**Point defects in crystals that contain magnesium: calculated maximum shift of a host atom, defect formation energy and outward shift of the neighbours**

For 15 point defects in crystals that contain magnesium, the maximum shift of a host atom, defect formation energy and outward shift of the neighbours were calculated with PET-OMat-S, using UPET 0.3.1, and are summarised in the table.

```
crystal      crystal structure                                                                                               defect  max. shift of a host atom (Å)  defect formation energy (eV)  mean outward shift of neighbours (Å)
MgZnCd2O4                   Pm                                                                  Mg-on-Zn antisite, cell of 32 atoms                          0.027                         -2.40                                 -0.01
CaMg4Hf                  P-6m2                                                                         Hf vacancy, cell of 35 atoms                          0.307                          0.36                                  0.08
LaMgNi4                  F-43m                                                                         Mg vacancy, cell of 23 atoms                          0.336                          0.70                                  0.02
MgZnCdO3                  P3m1                                                                  Cd-on-Zn antisite, cell of 24 atoms                          0.107                          0.97                                  0.10
Mg6AgAu                 P4/mmm                                                                         Ag vacancy, cell of 31 atoms                          0.114                          1.15                                  0.04
Mg2Si             antifluorite                                                                         Mg vacancy, cell of 23 atoms                          0.118                          1.73                                  0.05
MgCdHgSe3                 P3m1                                                                  Hg-on-Mg antisite, cell of 24 atoms                          0.129                          2.14                                  0.09
Mg2SnPbSe4                Pmm2                                                           Se vacancy (site 2 of 4), cell of 31 atoms                          0.374                          2.33                                 -0.04
CaMgAsBr                  Pmm2                                                                         Mg vacancy, cell of 31 atoms                          0.297                          2.62                                  0.29
MgCdTe2                    R3m  Cd-on-Te antisite (next to 3 Cd and 1 Mg), −2% biaxial strain in the (0001) plane, cell of 28 atoms                          0.661                          2.78                                 -0.11
Mg2Zn2HgTe5                R3m                                                           Te vacancy (site 4 of 5), cell of 29 atoms                          1.209                          2.80                                  0.03
Mg2SnBr6                     –                                                                  Mg vacancy, sheet, cell of 26 atoms                          0.583                          4.32                                  0.27
Mg4Si3SnN8                  C2                                                    Mg-on-Si antisite (site 2 of 2), cell of 32 atoms                          0.314                          4.91                                  0.28
MgCO3                     R-3c                                                                          C vacancy, cell of 39 atoms                          0.067                          9.74                                 -0.07
Mg2TiGeO6                   R3                                                                         Ti vacancy, cell of 39 atoms                          0.322                         14.38                                  0.23
```

Values of the outward shift of the neighbours range from -0.11 Å for the Cd-on-Te antisite in MgCdTe2 to 0.29 Å for the Mg vacancy in CaMgAsBr. For the crystals listed, the outward shift of the neighbours shows no clear dependence on the defect formation energy.

Only neutral defects are considered. Atoms are taken to be exchanged with the pure elements.